**Calculated change in volume per atom and substitution energy of point defects in crystals that contain lead**

For each of 16 point defects in crystals that contain lead, the table records the change in volume per atom and substitution energy as calculated with PBEsol in Quantum ESPRESSO.

```
crystal,crystal structure,defect,change in volume (%),substitution energy (eV)
Na2CdPb,F-43m,"Bi-doped, cell of 32 atoms",2.70,0.20
MgGePb2N4,I-4,"In-doped, cell of 32 atoms",1.80,0.78
PbTiO3,P4mm,"Hf-doped, cell of 30 atoms",1.25,-1.03
Li2Ta2PbO7,I4/mmm,"Zn-doped, cell of 24 atoms",0.62,2.82
ZrTiPb2O6,P4mm,"Sb-doped, cell of 30 atoms",0.46,1.36
TiSnPb2O6,P4mm,"Sc-doped, cell of 40 atoms",0.44,-3.53
Pb2SeS,P4/mmm,"Sb-doped, +0.75% biaxial strain in the (001) plane, cell of 32 atoms",0.15,1.82
La2PbS4,I-42d,"Au-doped, cell of 28 atoms",0.08,2.58
Zr4AlPb,P-6m2,"Hf-doped, cell of 36 atoms",-0.12,0.28
Ba2HfPbO6,P4/mmm,"In-doped, cell of 40 atoms",-0.29,-0.43
SnPbF4,C222_1,"Sb-doped, cell of 24 atoms",-0.44,2.22
Si2PbC3,P3m1,"P-doped, cell of 36 atoms",-0.51,1.57
PbSe,rock salt,"S-doped, cell of 32 atoms",-0.59,0.00
Pb3SeS2,I4/mmm,"P-doped, cell of 30 atoms",-0.80,1.78
CdPbSeS,R3m,"Zn-doped, cell of 28 atoms",-1.25,0.25
PbTe,rock salt,"Pd-doped, cell of 32 atoms",-2.72,1.59
```

No crystal in the table exceeds the substitution energy of Zn-doped Li2Ta2PbO7, which is 2.82 eV, and none falls below that of Sc-doped TiSnPb2O6, which is −3.53 eV. No consistent connection between the change in volume per atom and the substitution energy can be seen among these crystals. The 3 crystals that contain titanium have a mean substitution energy of −1.07 eV, against 1.19 eV for the others. The defects are neutral, and their energies are for atoms exchanged with the pure elements.